We calculated the maximum atomic spin moment and density of states near the Fermi level of 10 crystals of three elements with PBEsol as implemented in VASP, and the values are collected in the table.

```
crystal	max. spin moment of an atom (μB)	DOS within 0.2 eV of the Fermi level (states/eV per atom)
Mn4Al5Ni (P4/mmm)	2.22	0.51
Fe4Co3Ni (P4/mmm)	2.70	1.01
AlGaFe3 (R-3m)	1.83	0.72
CrGaP (P-62m)	0.43	0.79
CrIn2F4 (I4/mmm)	3.35	0.34
MgVAs (Fmm2)	0.92	0.98
Cr3RuAs4 (P2/m)	2.60	0.62
DyFePd4 (P-6m2)	4.58	1.68
CoCu2Ag (P2)	1.57	0.84
Co2RhRu (P2/m)	1.70	1.63
```

The data gave no indication that the density of states near the Fermi level and the maximum atomic spin moment were related. The 3 crystals that contain iron had a mean maximum atomic spin moment of 3.04 μB, compared with 1.83 μB for the remainder. The largest maximum atomic spin moment in the set belonged to DyFePd4, at 4.58 μB, while CrGaP had the smallest maximum atomic spin moment, at 0.43 μB.